## Calculated work function and density of states near the Fermi level for films with (11-20) faces

I calculated the work function and density of states near the Fermi level of 9 films with (11-20) faces with revPBE in GPAW, and the results are in the table below. The crystal structures were relaxed beforehand with a different method, PBEsol.

```
crystal	crystal structure	film	work function (eV)	DOS within 0.2 eV of the Fermi level (states/eV per atom)
PdPt(11-20)	R-3m	9.6 Å	4.9	1.835
IrRu(11-20)	WC type	9.5 Å	4.6	1.374
Ta10Ga2B3P5(11-20)	–	8 Å, Ga at the surface	4.6	0.629
Ta2BP(11-20)	–	8 Å, B at the surface	4.3	0.549
LiMoO2(11-20)	R-3m	8.3 Å	3.1	0.316
HfTa2Si3C6(11-20)	–	10 Å, Hf at the surface	3.0	0.300
Si13Ge2C5(11-20)	–	8 Å, Ge at the surface	4.3	0.260
Si13Sn2C5(11-20)	–	8 Å, Sn at the surface	3.9	0.259
TaSiC2(11-20)	–	10 Å, Ta at the surface	3.9	0.238
```

The density of states near the Fermi level ranges from 0.238 states/eV per atom for TaSiC2(11-20) to 1.835 states/eV per atom for PdPt(11-20). On the whole, the work function tends to be larger where the density of states near the Fermi level is higher.

Compare HfTa2Si3C6(11-20) and TaSiC2(11-20): the density of states near the Fermi level is higher for HfTa2Si3C6(11-20) (0.300 states/eV per atom, against 0.238 states/eV per atom), but the work function is smaller (3.0 eV, against 3.9 eV). LiMoO2(11-20) and Si13Ge2C5(11-20) go against the tendency as well: LiMoO2(11-20) has the higher density of states near the Fermi level (0.316 states/eV per atom against 0.260 states/eV per atom), yet its work function of 3.1 eV is smaller than the 4.3 eV of Si13Ge2C5(11-20). For the 4 crystals that contain carbon, the average density of states near the Fermi level is 0.264 states/eV per atom. For all the others it is 0.941 states/eV per atom.